# Results for crystals that contain beryllium: mean nearest-neighbour distance, band gap and density

LDA calculations in VASP 6.6.1 gave the mean nearest-neighbour distance, band gap and density listed here for 17 crystals that contain beryllium. The mean atomic mass was not calculated but followed from the formula.

```
crystal,structure,mean nearest-neighbour distance (Å),band gap (eV),density (g/cm³),mean atomic mass (u)
BePbTeS,R3m,2.3362,0.00,7.114,94.0
CaBe2Ge2,P4/nmm,2.4392,0.00,4.498,40.7
BeCl2,CdI2 type,2.2235,5.69,2.687,26.6
ZnBeSe2,P-4m2,2.2747,2.43,5.071,58.1
BeHg4Te5,Imm2,2.6428,0.00,7.808,144.9
BeSe,NiAs type,2.4215,0.49,5.148,44.0
BeTe,zinc blende,2.4121,1.78,5.249,68.3
Hf2Be2AlSb,P-6m2,2.4545,0.00,9.218,87.3
BeCdTeSe,Pmm2,2.4036,1.01,5.639,82.0
Be2CuAs2,P-3m1,2.2730,0.00,5.590,46.3
MgBe2P2,P-3m1,2.2738,0.50,2.516,20.9
Mg3BeHg3Te7,R3m,2.6986,0.23,5.949,112.6
Be4CdTe5,I-4m2,2.4576,1.58,5.513,78.6
LiBe2Ge2,P4/nmm,2.3612,0.00,4.102,34.0
MnZn6Be6FeCo2,I-42m,2.3794,0.00,6.860,42.2
Zn3Be2Te4Se,Imm2,2.4654,1.55,5.618,80.4
LaBe,CsCl type,3.0429,0.00,5.662,74.0
```

Where the density was higher, the mean atomic mass was mostly higher too. Against this tendency, MnZn6Be6FeCo2 had a higher density than Be4CdTe5 (6.860 g/cm³ and 5.513 g/cm³) but a lower mean atomic mass (42.2 u and 78.6 u). Although the atoms of Be4CdTe5 were heavier on average than those of MnZn6Be6FeCo2, Be4CdTe5 was the less dense of the two, because its atoms took up more room (23.7 Å³ per atom against 10.2 Å³). Since density is the mean atomic mass divided by the volume per atom, this accounts for the difference. Of the crystals listed, Hf2Be2AlSb had the highest density, 9.218 g/cm³, and MgBe2P2 the lowest density, 2.516 g/cm³.